Minimum direct gaps of crystals that contain lead, as calculated

For 12 crystals that contain lead we calculated the minimum direct gaps with WC in SIESTA 5.4.2, and the table collects the results. We took the structures as relaxed with PBEsol and did not relax them again. The mean atomic mass is just the formula's atomic masses averaged, so it is not an output of the calculations.

| crystal | structure | minimum direct gap (eV) | mean atomic mass (u) |
|---|---|---|---|
| CdPb5Se6 | C2/m | 0.74 | 135 |
| Pb2SeS | R-3m | 0.26 | 131 |
| PbS | rock salt | 0.25 | 120 |
| TiPb3O5 | I4/mcm | 1.64 | 83 |
| ZrSnPb2O6 | P4/mmm | 2.31 | 72 |
| CaHf2PbO6 | Pmm2 | 3.21 | 70 |
| ZrTiPb2O6 | Pmm2 | 2.27 | 65 |
| ZrTiPb2O6 | P4mm | 2.78 | 65 |
| BaZr2PbO6 | Amm2 | 3.24 | 62 |
| CaSn2PbO6 | Pmm2 | 1.90 | 58 |
| CaZr2PbO6 | Pmm2 | 3.21 | 53 |
| CaTi2PbO6 | Pmm2 | 2.59 | 44 |

Of all the crystals here, BaZr2PbO6 has the largest minimum direct gap, at 3.24 eV, and PbS has the smallest, at 0.25 eV. In general, a larger minimum direct gap comes with a lower mean atomic mass in this table, with some exceptions. One pair that breaks the pattern is CaHf2PbO6 and CaSn2PbO6. The minimum direct gap of CaHf2PbO6 is 3.21 eV and that of CaSn2PbO6 is 1.90 eV, yet the mean atomic mass of CaHf2PbO6, 70 u, is higher than the 58 u of CaSn2PbO6. BaZr2PbO6 and CaTi2PbO6 break the pattern too. BaZr2PbO6 has the larger minimum direct gap of the two (3.24 eV against 2.59 eV), but its mean atomic mass of 62 u is higher than the 44 u of CaTi2PbO6. For the 9 crystals that contain oxygen, the minimum direct gap averages 2.57 eV, compared with 0.42 eV for the remaining ones.